Defect formation energy and maximum shift of a host atom of point defects in crystals that contain silicon from calculation

Below are 8 point defects in crystals that contain silicon. Their defect formation energy and maximum shift of a host atom come from PET-OMAD-S calculations carried out in UPET 0.3.1.

| crystal | crystal structure | defect | defect formation energy (eV) | max. shift of a host atom (Å) |
|---|---|---|---|---|
| NbReSi | P-62m | Re vacancy, cell of 26 atoms | 0.97 | 0.398 |
| MgIr2Si | Heusler | Ir-on-Mg antisite, cell of 32 atoms | 2.66 | 0.014 |
| Si4Ge5Sn | Imm2 | Sn-on-Ge antisite (site 1 of 5), cell of 30 atoms | 0.32 | 0.130 |
| SiGeSn | Pm | Sn-on-Si antisite (next to 2 Ge, 1 Si and 1 Sn), cell of 24 atoms | 0.08 | 0.198 |
| LaAlSi | I4_1md | Al-on-La antisite, cell of 30 atoms | 2.50 | 1.504 |
| Si2GeSn | Pmm2 | Si vacancy (next to 4 Ge), cell of 23 atoms | 2.43 | 0.459 |
| ScHfSi | P6_3/mmc | Sc vacancy, cell of 35 atoms | 2.16 | 0.272 |
| TiNb2MoSi8 | C222 | Si vacancy (next to 1 Mo, 2 Nb, 9 Si and 2 Ti), cell of 23 atoms | 1.92 | 0.079 |

The largest maximum shift of a host atom belongs to the Al-on-La antisite in LaAlSi, at 1.504 Å. The smallest belongs to the Ir-on-Mg antisite in MgIr2Si, at 0.014 Å. In this table, the defect formation energy and the maximum shift of a host atom show no clear relation.